For 15 crystals that contain strontium, we calculated the density and mean nearest-neighbour distance with MACE-MPA-0 as implemented in MACE 0.3.16. The mean atomic mass follows from the formula alone and does not come from the calculations.

```
crystal,structure,density (g/cm³),mean atomic mass (u),mean nearest-neighbour distance (Å)
SrCu4PbO4,I-4m2,6.6,61.3,1.9800
SrZrGa2O6,R32,6.0,41.4,2.0340
BaSrCu2O4,Amm2,5.4,52.0,2.0751
Sr2NbAlO6,Fm-3m,5.3,39.1,2.1066
BaSr2Ti3O9,P4/mmm,5.3,40.0,2.1393
Sr3MnN3,P6_3/m,4.4,51.4,2.1412
Sr2ScSbO6,I4/m,5.4,43.8,2.1416
SrHfTiPbO6,F-43m,7.7,61.7,2.1653
Ba2SrWO6,R-3,6.4,64.2,2.1695
SrCuPbO3,Imm2,7.4,67.7,2.1720
Sr2ScBiO6,R-3,6.1,52.5,2.1965
SrCuSO,Pmmm,4.5,49.8,2.3410
Sr3SeO2,I4/mmm,4.5,62.3,2.5802
Sr2HgBi2,Ibam,7.2,158.8,3.1649
Sr2Sn,Pnma,4.3,98.0,3.3881
```

On the whole, the mean nearest-neighbour distance and the mean atomic mass rise together, with a larger mean nearest-neighbour distance mostly matching a higher mean atomic mass. The tendency does not hold for Sr2ScSbO6 and SrCu4PbO4. Although Sr2ScSbO6 has a larger mean nearest-neighbour distance, 2.1416 Å compared with 1.9800 Å, its mean atomic mass of 43.8 u is lower than the 61.3 u of SrCu4PbO4. The mean nearest-neighbour distance is largest for Sr2Sn and smallest for SrCu4PbO4.